### Calculated maximum zone-centre phonon frequency without LO shift and minimum direct gap of crystals of space group P6_3/mmc

We report the maximum zone-centre phonon frequency without LO shift and minimum direct gap of 7 crystals of space group P6_3/mmc. The values were obtained from rev-vdW-DF2 calculations in Quantum ESPRESSO. The mean atomic mass follows from the formula alone and does not come from the calculations.

\begin{tabular}{lrrr}
\hline
crystal & max. phonon at Γ, no LO shift (cm⁻¹) & mean atomic mass (u) & minimum direct gap (eV) \\
\hline
C & 1568.87 & 12.01 & 5.01 \\
SiC & 1001.51 & 20.05 & 0.91 \\
MoS2 & 461.74 & 53.36 & 1.67 \\
CrSe2 & 395.63 & 69.98 & 0.73 \\
MoSe2 & 347.69 & 84.63 & 1.42 \\
WSe2 & 300.09 & 113.93 & 1.52 \\
InSe & 217.99 & 96.90 & 0.23 \\
\hline
\end{tabular}

- The maximum zone-centre phonon frequency without LO shift is highest for C and lowest for InSe.
- The mean atomic mass mostly decreases as the maximum zone-centre phonon frequency without LO shift increases, so a higher maximum zone-centre phonon frequency without LO shift usually means a lower mean atomic mass.
- A departure from this pattern appears for WSe2 and InSe. The maximum zone-centre phonon frequency without LO shift is higher for WSe2 (300.09 cm⁻¹) than for InSe (217.99 cm⁻¹), yet the mean atomic mass is higher for WSe2 (113.93 u) than for InSe (96.90 u).
- The maximum zone-centre phonon frequency without LO shift decreases steadily along the series CrSe2 395.63 cm⁻¹, MoSe2 347.69 cm⁻¹, WSe2 300.09 cm⁻¹, in which a single element moves down its group.